# Computed Fermi velocity, lattice parameter a and density across crystals of the Cu3Au type that contain copper

Calculated Fermi velocity, lattice parameter a and density for 9 crystals of the Cu3Au type that contain copper (PBEsol, VASP 6.6.1).

```json
[
  {"crystal": "Ta3Cu", "mean Fermi velocity (×10⁵ m/s)": 3.796, "a (Å)": 4.0225, "density (g/cm³)": 15.471},
  {"crystal": "CuHg3", "mean Fermi velocity (×10⁵ m/s)": 10.985, "a (Å)": 4.2505, "density (g/cm³)": 14.387},
  {"crystal": "Hf3Cu", "mean Fermi velocity (×10⁵ m/s)": 2.569, "a (Å)": 4.2070, "density (g/cm³)": 13.359},
  {"crystal": "InCu3", "mean Fermi velocity (×10⁵ m/s)": 11.326, "a (Å)": 3.7937, "density (g/cm³)": 9.290},
  {"crystal": "GaCu3", "mean Fermi velocity (×10⁵ m/s)": 10.933, "a (Å)": 3.6391, "density (g/cm³)": 8.971},
  {"crystal": "Nb3Cu", "mean Fermi velocity (×10⁵ m/s)": 3.844, "a (Å)": 4.0068, "density (g/cm³)": 8.836},
  {"crystal": "In3Cu", "mean Fermi velocity (×10⁵ m/s)": 12.751, "a (Å)": 4.3943, "density (g/cm³)": 7.984},
  {"crystal": "AlCu3", "mean Fermi velocity (×10⁵ m/s)": 10.608, "a (Å)": 3.6365, "density (g/cm³)": 7.514},
  {"crystal": "Zr3Cu", "mean Fermi velocity (×10⁵ m/s)": 3.013, "a (Å)": 4.2514, "density (g/cm³)": 7.287}
]
```

The highest Fermi velocity in the table is that of In3Cu (12.751 ×10⁵ m/s), the lowest that of Hf3Cu (2.569 ×10⁵ m/s). The Fermi velocity does not follow the density in any obvious way across these crystals.